## Reading a table of crystals of space group P-3m1: volume per atom, minimum direct gap and density

Consider the following 11 crystals of space group P-3m1. Their volume per atom, minimum direct gap and density were calculated using CP2K at the PBE level, and the results are given in the table.

| crystal | volume per atom (Å³) | minimum direct gap (eV) | density (g/cm³) |
|---|---|---|---|
| Sc2O3 | 11.22 | 3.849 | 4.1 |
| GaIn2N3 | 12.09 | 0.329 | 7.8 |
| MgCd2O3 | 12.34 | 0.555 | 6.7 |
| Ba3ZrTi2O9 | 13.86 | 2.173 | 5.9 |
| Ba3ZrSn2O9 | 15.10 | 2.195 | 6.5 |
| K2TiF6 | 15.61 | 4.787 | 2.8 |
| Rb2ZrF6 | 18.67 | 6.830 | 3.7 |
| TlAu3O2 | 22.63 | 1.182 | 10.1 |
| CsLi3O2 | 23.02 | 2.045 | 2.2 |
| CsAu3O2 | 29.36 | 1.896 | 7.1 |
| MgSnPb4Te6 | 33.91 | 0.461 | 7.1 |

No crystal in the table exceeds the minimum direct gap of Rb2ZrF6, which is 6.830 eV, and none falls below that of GaIn2N3, which is 0.329 eV. The minimum direct gap and the density broadly move in opposite directions: the crystals with a larger minimum direct gap are, for the most part, those with a lower density. Compare Sc2O3 with CsLi3O2. The minimum direct gap of Sc2O3 is larger (3.849 eV against 2.045 eV), while its density is higher (4.1 g/cm³ against 2.2 g/cm³). Taking the 3 crystals that contain zirconium on their own, we find a mean minimum direct gap of 3.733 eV. For the remainder the mean is 1.888 eV.